Crystals of space group Imma compared by formation energy and mean nearest-neighbour distance

The table lists the formation energy and mean nearest-neighbour distance of 6 crystals of space group Imma, calculated with r2SCAN in VASP.

| crystal | formation energy (eV/atom) | mean nearest-neighbour distance (Å) |
|---|---|---|
| HfSnSe4 | -0.936 | 2.69 |
| NbInTe4 | -0.343 | 2.84 |
| Nb2CN | -0.966 | 2.19 |
| LiTaTeO6 | -2.049 | 1.99 |
| CaAlIn | -0.389 | 3.06 |
| SrPdPt | -0.817 | 2.92 |

LiTaTeO6 shows the smallest mean nearest-neighbour distance, 1.99 Å, and CaAlIn the largest, 3.06 Å. The table shows a tendency for the mean nearest-neighbour distance to increase with the formation energy. Compare NbInTe4 with CaAlIn: NbInTe4 has the higher formation energy (-0.343 eV/atom versus -0.389 eV/atom) but the smaller mean nearest-neighbour distance (2.84 Å versus 3.06 Å).